Quantum ESPRESSO calculations with PBE gave the formation energy and minimum direct gap of the 9 crystals that contain oxygen in the table. The mean atomic mass is not a calculated result but follows from the formula.

```
crystal,formation energy (eV/atom),mean atomic mass (u),minimum direct gap (eV)
AlGaAg2O4 (P-6m2),-1.5684,47,1.90
CaMnO3 (I4/mcm),-2.2915,29,0.58
K2TiWO6 (R3m),-2.4011,41,2.18
ScAl2BiO6 (P-3m1),-2.5456,40,2.48
MgNb2O6 (Cmmm),-2.6793,34,2.32
Lu2ScAlO6 (P4/mmm),-2.9787,52,2.69
MgSc2Si2O8 (P-3c1),-2.9892,23,4.89
LaZrTaO6 (P312),-3.2416,56,4.25
La2MgTiO6 (P2_1/c),-3.2620,45,3.26
```

On the whole, the formation energy is lower for crystals whose minimum direct gap is larger. An exception: MgSc2Si2O8 has a larger minimum direct gap than La2MgTiO6 (4.89 eV against 3.26 eV), yet its formation energy is higher (-2.9892 eV/atom against -3.2620 eV/atom).

Averaged over the 3 crystals that contain magnesium, the minimum direct gap is 3.49 eV, against 2.35 eV for the rest. MgSc2Si2O8 has the largest minimum direct gap in the table (4.89 eV), and CaMnO3 has the smallest minimum direct gap (0.58 eV).